# Calculated defect formation energy and outward shift of the neighbours of tungsten vacancies

In this table, 11 tungsten vacancies appear with their defect formation energy and outward shift of the neighbours. None of the numbers were measured. All were calculated with SevenNet-0 in SevenNet 0.13.0.

```
crystal,crystal structure,defect,defect formation energy (eV),mean outward shift of neighbours (Å)
WP,WC type,"W vacancy, cell of 35 atoms",0.46,-0.08
Nb2W2AsP3,Fmm2,"W vacancy, cell of 23 atoms",0.51,-0.07
WMo,Cmmm,"W vacancy, cell of 31 atoms",2.74,-0.05
WB2,P6_3/mmc,"W vacancy, cell of 47 atoms",1.14,-0.05
WB,I4_1/amd,"W vacancy, cell of 31 atoms",0.09,-0.04
WSe2,–,"W vacancy, sheet, cell of 35 atoms",2.52,-0.03
WSiGe,Pm,"W vacancy (site 4 of 4), cell of 23 atoms",1.26,-0.02
WMoS4,–,"W vacancy, sheet, cell of 35 atoms",4.52,0.02
WMo2C3,P-6m2,"W vacancy, cell of 23 atoms",3.54,0.03
WS2,–,"W vacancy, sheet, cell of 35 atoms",3.82,0.03
NbWSi2C4,P3m1,"W vacancy, cell of 31 atoms",4.31,0.10
```

A larger outward shift of the neighbours usually goes with a higher defect formation energy in this table, with some exceptions. For the W vacancy in WB and the W vacancy in Nb2W2AsP3 the tendency is reversed: outward shift of the neighbours -0.04 Å against -0.07 Å, defect formation energy 0.09 eV against 0.51 eV, so the W vacancy in WB has the larger outward shift of the neighbours but the lower defect formation energy. A mean defect formation energy of 3.60 eV is found for the 3 crystals that contain molybdenum, and one of 1.76 eV for all others. Neutral defects only are considered here. Their energies count atoms as exchanged with the pure elements.